Below are 18 crystals that contain oxygen with their band gaps. The values come from PBE calculations in GPAW 26.7.0. All structures were first relaxed using PBEsol. The mean atomic mass is not a calculated result. It follows from the formula.

| crystal | structure | band gap (eV) | mean atomic mass (u) |
|---|---|---|---|
| VAu4O4 | I-42m | 0.0 | 100.3 |
| BaPbO3 | cubic perovskite | 0.0 | 78.5 |
| ZrTi2Pb3O9 | Cmmm | 2.1 | 63.5 |
| HfSn3O6 | P4/mmm | 1.8 | 63.1 |
| La3NbO7 | Cmcm | 2.9 | 56.5 |
| YScTa2O8 | P2 | 4.2 | 52.0 |
| Y4S3O3 | Pm | 2.3 | 50.0 |
| ZnRh2O4 | spinel | 0.9 | 47.9 |
| Zr2HfGeO8 | I-4 | 4.2 | 46.8 |
| ScTaGe2O6 | P4/mmm | 0.9 | 46.7 |
| GeSn3O8 | P2 | 1.3 | 46.4 |
| LuPO4 | P6_222 | 5.4 | 45.0 |
| Y3NbO7 | Cmcm | 2.9 | 42.9 |
| CaZr4O8 | R-3m | 0.0 | 41.0 |
| WSiGe2O8 | C2 | 1.5 | 40.4 |
| CaRuO3 | cubic perovskite | 0.0 | 37.8 |
| TiCuO2 | R-3m | 0.0 | 35.9 |
| LiGaO2 | R-3m | 4.1 | 27.2 |

No consistent trend connects the mean atomic mass with the band gap in the table. The mean atomic mass hardly differs between Zr2HfGeO8 and GeSn3O8 (46.8 u, 46.4 u), while the band gap does: 4.2 eV against 1.3 eV.